We calculated the Poisson's ratio, mean nearest-neighbour distance and shear modulus of 8 crystals of the Cu3Au type with PET-OMAD-S, using UPET 0.3.1, and list them in the table.

```
crystal  Poisson's ratio  mean nearest-neighbour distance (Å)  shear modulus (GPa)
PtRh3               0.27                                 2.69               160.25
AgRh3               0.31                                 2.72                98.81
AlCu3               0.33                                 2.57                51.25
Cu3As               0.37                                 2.61                34.20
Ag3As               0.38                                 2.89                27.91
Hf3Ti               0.39                                 3.06                21.38
CaPb3               0.33                                 3.44                15.19
Au3As               0.48                                 2.91                 6.26
```

The shear modulus and the mean nearest-neighbour distance largely run against each other: a higher shear modulus usually comes with a smaller mean nearest-neighbour distance. PtRh3 and AlCu3 provide a counterexample. The shear modulus of PtRh3 is higher (160.25 GPa against 51.25 GPa), but the mean nearest-neighbour distance of PtRh3 is larger (2.69 Å against 2.57 Å).

Of the crystals in the table, CaPb3 has the largest mean nearest-neighbour distance, at 3.44 Å, while AlCu3 has the smallest, at 2.57 Å. The series Cu3As 2.61 Å, Ag3As 2.89 Å, Au3As 2.91 Å changes only one element, each time for the next one down the group, and the mean nearest-neighbour distance grows with every step.